All values in the table were calculated with PBEsol using the unnamed plane-wave code. They cover the Poisson's ratio and electron mean free path at 300 K of 14 crystals of space group P-62m.

```
crystal      Poisson's ratio  electron mean free path at 300 K (nm)
Pt5Mo                  0.381                                   2.38
TaMo2N3                0.277                                   3.94
Zr3Al3PdIr2            0.351                                   4.00
NbMoSi                 0.278                                   4.48
Zr3Al3NiCu2            0.266                                   4.50
Zr3Al3Ag2Pd            0.297                                   4.66
ScPdSi                 0.286                                   4.66
Zr3Al3Cu2Pt            0.271                                   5.18
ScNiGe                 0.266                                   5.88
ZrTiGe                 0.252                                   6.72
Sc3Al3Ga2Ru            0.236                                   7.40
HfTiSi                 0.244                                   8.86
Sc3Al3Ga2Ir            0.221                                   9.47
Ta2VN3                 0.260                                  14.94
```

Electron mean free path at 300 K and Poisson's ratio mostly move in opposite directions in this set. Zr3Al3Ag2Pd has a longer electron mean free path at 300 K than TaMo2N3, 4.66 nm against 3.94 nm, but a higher Poisson's ratio, 0.297 against 0.277. This runs against the trend.

The 3 crystals that contain molybdenum have a mean electron mean free path at 300 K of 3.60 nm. For the others, the mean is 6.93 nm. TaMo2N3 and Zr3Al3PdIr2 are close in electron mean free path at 300 K, at 3.94 nm and 4.00 nm, yet their Poisson's ratio differs markedly, 0.277 for TaMo2N3 and 0.351 for Zr3Al3PdIr2. In the table, Pt5Mo has the shortest electron mean free path at 300 K, 2.38 nm, and Ta2VN3 the longest, 14.94 nm. Whether every crystal here can be synthesised is not established by the calculations, and some are purely hypothetical.